A table of bulk modulus, Young's modulus and volume per atom for crystals that contain manganese

Below are 11 crystals that contain manganese with their bulk modulus, Young's modulus and volume per atom, calculated with MACE-MPA-0 using MACE. Whether every one of these crystals can actually be made is beyond what these calculations show. Some exist only on paper.

| crystal | structure | bulk modulus (GPa) | Young's modulus (GPa) | volume per atom (Å³) |
|---|---|---|---|---|
| MnCo3 | P-6m2 | 184 | 235.59 | 10.72 |
| MnNi5 | Cmmm | 184 | 234.56 | 11.26 |
| MnFeNi2 | I-4m2 | 159 | 219.66 | 11.64 |
| MnFeNiCu | Pmmm | 151 | 196.44 | 12.04 |
| HfMn2SnO6 | R3 | 172 | 179.34 | 12.61 |
| MnCoRh6 | P-6m2 | 214 | 259.61 | 13.70 |
| Mn2FePd4Pt | Pmm2 | 154 | 170.54 | 14.88 |
| NaScMn4As4 | C2/m | 68 | 71.17 | 16.50 |
| MnPtGe | P4_2/mmc | 121 | 68.81 | 18.10 |
| GdMn | CsCl type | 50 | 64.76 | 22.13 |
| Cs4MnCoS4 | I222 | 18 | 18.87 | 33.18 |

Ordering the crystals by rising Young's modulus puts them roughly in order of rising bulk modulus too. The tendency does not hold for MnFeNi2 and HfMn2SnO6. With 219.66 GPa, MnFeNi2 has a higher Young's modulus than HfMn2SnO6 (179.34 GPa), while its bulk modulus, 159 GPa, is lower than that of HfMn2SnO6 (172 GPa). The bulk modulus is highest for MnCoRh6 (214 GPa) and lowest for Cs4MnCoS4 (18 GPa).